Values of longitudinal speed of sound and Fermi velocity in crystals of space group Pmm2

For 14 crystals of space group Pmm2, the longitudinal speed of sound and Fermi velocity given below were calculated with PBEsol using the unnamed plane-wave code.

| crystal | longitudinal speed of sound (km/s) | mean Fermi velocity (×10⁵ m/s) |
|---|---|---|
| LuZrHf2 | 3.817 | 2.86 |
| ZnCuAgPt | 4.093 | 8.52 |
| CuIrW2 | 5.071 | 4.03 |
| Al2SbAs | 5.135 | 10.43 |
| AgIrWMo | 5.315 | 3.92 |
| AgPtMo2 | 5.339 | 3.81 |
| CuPtMo2 | 5.367 | 3.72 |
| PtRuW2 | 5.436 | 4.32 |
| CuIrMo2 | 5.782 | 3.93 |
| NiPdSi2 | 5.786 | 6.26 |
| NiIrSi2 | 5.884 | 5.45 |
| AlCuRu2 | 6.015 | 2.83 |
| TiAl3 | 7.590 | 4.37 |
| NbVCN | 8.784 | 2.77 |

Across the table, the longitudinal speed of sound and the Fermi velocity vary without a recognizable connection. Although their longitudinal speed of sound is almost equal (5.071 km/s for CuIrW2, 5.135 km/s for Al2SbAs), the two crystals differ markedly in Fermi velocity, with 4.03 ×10⁵ m/s and 10.43 ×10⁵ m/s.